**Calculated formation energies of crystals that contain titanium**

Calculations with RPA@r2SCAN in VASP 6.6.1 give the formation energies for the 11 crystals that contain titanium in the table below. The atomic positions and cell shapes come from an earlier relaxation with r2SCAN. The mean atomic mass is fixed by the composition, so it is given here without any calculation.

| crystal | formation energy (eV/atom) | mean atomic mass (u) |
|---|---|---|
| TiAl3N4 (Pm-3m) | -1.370 | 23 |
| MgTiO3 (R3c) | -3.174 | 24 |
| TiVO4 (I-4m2) | -2.767 | 27 |
| CaTiN2 (P3m1) | -1.150 | 29 |
| TiB (Cmcm) | -0.835 | 29 |
| Ti2O (CdI2 type) | -1.928 | 37 |
| TiSi (NiAs type) | -0.443 | 38 |
| Ti2WSiC4 (P3m1) | 0.072 | 44 |
| Ti6AlSnC2 (Fm-3m) | -0.628 | 46 |
| TiAlNiCu (F-43m) | -0.470 | 49 |
| Ti2AlMo (Heusler) | -0.307 | 55 |

In most of the table, the formation energy grows with the mean atomic mass, so that a higher mean atomic mass tends to come with a higher formation energy. One exception: TiVO4 has a higher mean atomic mass than TiAl3N4 (27 u against 23 u), while its formation energy is lower (-2.767 eV/atom against -1.370 eV/atom). Averaged over the 3 crystals that contain oxygen, the formation energy is -2.623 eV/atom, compared with -0.641 eV/atom for the remaining crystals. Keep in mind that such calculations cannot show whether every one of these crystals can be made, and some are known only on paper.